The table below gives the maximum atomic spin moment and density of states near the Fermi level of 11 films with (111) faces, all calculated with r2SCAN in VASP 6.6.1. Before these calculations, the structures were relaxed with PBE, a different method.

| crystal | crystal structure | film | max. spin moment of an atom (μB) | DOS within 0.2 eV of the Fermi level (states/eV per atom) |
|---|---|---|---|---|
| Ni3Au3Pd2(111) | – | 8 Å, Au at the surface | 0.85 | 0.816 |
| Ni3Pd(111) | – | 8 Å, Ni at the surface | 0.91 | 0.976 |
| CeB6(111) | Pm-3m | 9.5 Å | 0.93 | 0.239 |
| La2CeSn9(111) | – | 8 Å, La at the surface | 0.95 | 0.732 |
| CeY2Sn9(111) | – | 8 Å, Y at the surface | 0.97 | 0.696 |
| VPt3(111) | Cu3Au type | 4.5 Å | 1.64 | 1.138 |
| Co2Ir4P3(111) | – | 10 Å, Co at the surface | 1.66 | 0.583 |
| Fe3Pt2Os3(111) | – | 9 Å, Os at the surface | 3.04 | 0.936 |
| Fe3Pd(111) | Cu3Au type | 8.6 Å | 3.15 | 1.122 |
| Fe3Pt(111) | Cu3Au type | 8.6 Å | 3.17 | 1.164 |
| FePd3(111) | Cu3Au type | 9.0 Å | 3.53 | 0.640 |

Of the crystals in the table, FePd3(111) has the largest maximum atomic spin moment, 3.53 μB, and Ni3Au3Pd2(111) the smallest maximum atomic spin moment, 0.85 μB. In this table the density of states near the Fermi level and the maximum atomic spin moment show no clear relation. For VPt3(111) and Fe3Pd(111), the density of states near the Fermi level hardly differs (1.138 states/eV per atom, 1.122 states/eV per atom), while the maximum atomic spin moment does (1.64 μB, 3.15 μB).